This table holds calculated volume per atom and formation energy for 10 crystals of three elements. The method was PBE, and the program was VASP 6.6.1. Mean atomic mass needs no calculation and is derived from the formula.

| crystal | structure | mean atomic mass (u) | volume per atom (Å³) | formation energy (eV/atom) |
|---|---|---|---|---|
| MgCdO2 | P4/mmm | 42.2 | 12.02 | -1.73 |
| Ho2Ni17C3 | R-3m | 62.0 | 11.64 | -0.12 |
| Fe5SiB2 | I4/mcm | 41.1 | 9.76 | -0.36 |
| V4MoN5 | R-3m | 37.0 | 9.04 | -0.82 |
| TmFe2Sb2 | P4/nmm | 104.8 | 19.51 | -0.17 |
| TaMnP | Pnma | 89.0 | 12.98 | -0.78 |
| BaZrS3 | P6_3/mmc | 64.9 | 26.02 | -1.77 |
| InBC | P-6m2 | 45.9 | 12.49 | 0.42 |
| DyAl3Ni2 | P6/mmm | 60.1 | 15.87 | -0.66 |
| Fe3W3Sn2 | P-6m2 | 119.6 | 16.08 | 0.28 |

As a rule, though not in every case, the crystals with a larger volume per atom also have a higher mean atomic mass. BaZrS3 and Fe3W3Sn2 go against this tendency. The volume per atom of BaZrS3 is 26.02 Å³ and that of Fe3W3Sn2 is 16.08 Å³, but the mean atomic mass of BaZrS3, 64.9 u, is lower than that of Fe3W3Sn2, 119.6 u.